**Results for crystals of space group P3m1: elastic constant C11 and elastic constant C44**

This memo collects calculated elastic constant C11 and elastic constant C44 for 13 crystals of space group P3m1. The calculations were run with vdW-DF-cx in SIESTA. The mean atomic mass in the table is not a result of the calculations. It follows directly from the formula.

| crystal | C11 (GPa) | C44 (GPa) | mean atomic mass (u) |
|---|---|---|---|
| CdHgSeS | 84.75 | 10 | 106.0 |
| Ga3InTe2Se2 | 73.73 | 7 | 92.1 |
| ZnCdSe2 | 78.64 | 15 | 83.9 |
| Al3SbAs2 | 115.83 | 30 | 58.8 |
| CdZnS2 | 93.33 | 20 | 60.5 |
| Sn2PbSe2S | 95.80 | 50 | 105.8 |
| ZnCdTe2 | 65.64 | 12 | 108.2 |
| PtSeS | 193.84 | 39 | 102.0 |
| SrCdSnH2 | 99.31 | 32 | 64.2 |
| MgZnSe2 | 76.80 | 13 | 61.9 |
| BaAlSiH | 132.84 | 44 | 48.4 |
| CdSn2Se2S | 96.69 | 36 | 90.0 |
| SnSeS | 108.06 | 12 | 76.6 |

The elastic constant C11 and the elastic constant C44 mostly move in the same direction. A crystal with a higher elastic constant C11 usually also has a higher elastic constant C44. Compare Al3SbAs2 and Sn2PbSe2S: the elastic constant C11 is higher for Al3SbAs2 (115.83 GPa as opposed to 95.80 GPa), yet the elastic constant C44 of Al3SbAs2 is lower, at 30 GPa against 50 GPa. The highest elastic constant C11 in the table belongs to PtSeS (193.84 GPa), and the lowest belongs to ZnCdTe2 (65.64 GPa). Calculations of this kind do not show whether all of these crystals can be made, and some of them exist only on paper.